Maximum shift of a host atom, defect formation energy and outward shift of the neighbours of point defects in crystals that contain gallium

Below are maximum shift of a host atom, defect formation energy and outward shift of the neighbours for 8 point defects in crystals that contain gallium. The values were computed with MACE-MPA-0, using MACE 0.3.16.

| crystal | crystal structure | defect | max. shift of a host atom (Å) | defect formation energy (eV) | mean outward shift of neighbours (Å) |
|---|---|---|---|---|---|
| Al3Ga3AsP5 | Cm | Al vacancy (next to 1 As and 3 P), cell of 23 atoms | 0.411 | 3.6 | −0.202 |
| Ga3In2Sb2As3 | R3m | Sb-on-In antisite (next to 1 As and 3 Sb), cell of 30 atoms | 0.101 | 0.8 | 0.074 |
| Al4Ga4As5P3 | Pm | Ga vacancy (site 4 of 4), cell of 31 atoms | 0.389 | 3.4 | −0.187 |
| GaAlN2 | Pmc2_1 | N vacancy (site 2 of 2), cell of 31 atoms | 0.187 | 4.3 | −0.075 |
| Al2GaN3 | Cmc2_1 | N vacancy (next to 4 Al), cell of 23 atoms | 0.065 | 5.6 | −0.047 |
| Al2GaSb3 | P3m1 | Sb-on-Al antisite (site 4 of 4), cell of 36 atoms | 0.207 | 1.1 | 0.199 |
| AlGa3In2As6 | Cm | As vacancy (site 6 of 6), cell of 35 atoms | 0.657 | 3.4 | −0.253 |
| InGaZnO4 | R3m | Zn-on-In antisite, cell of 28 atoms | 0.049 | 1.8 | −0.013 |

Of the crystals listed, the As vacancy in AlGa3In2As6 has the largest maximum shift of a host atom and the Zn-on-In antisite in InGaZnO4 the smallest. As a tendency, maximum shift of a host atom is smaller in crystals whose outward shift of the neighbours is larger.

One exception: the Sb-on-Al antisite in Al2GaSb3, with outward shift of the neighbours 0.199 Å, has a maximum shift of a host atom of 0.207 Å, while the N vacancy in Al2GaN3, with outward shift of the neighbours −0.047 Å, has 0.065 Å. So the Sb-on-Al antisite in Al2GaSb3 has the larger outward shift of the neighbours but its maximum shift of a host atom is larger. Mean maximum shift of a host atom: 0.390 Å for the 4 crystals that contain arsenic, 0.127 Å for the rest. Neutral defects only. The reference for exchanged atoms is the pure elements.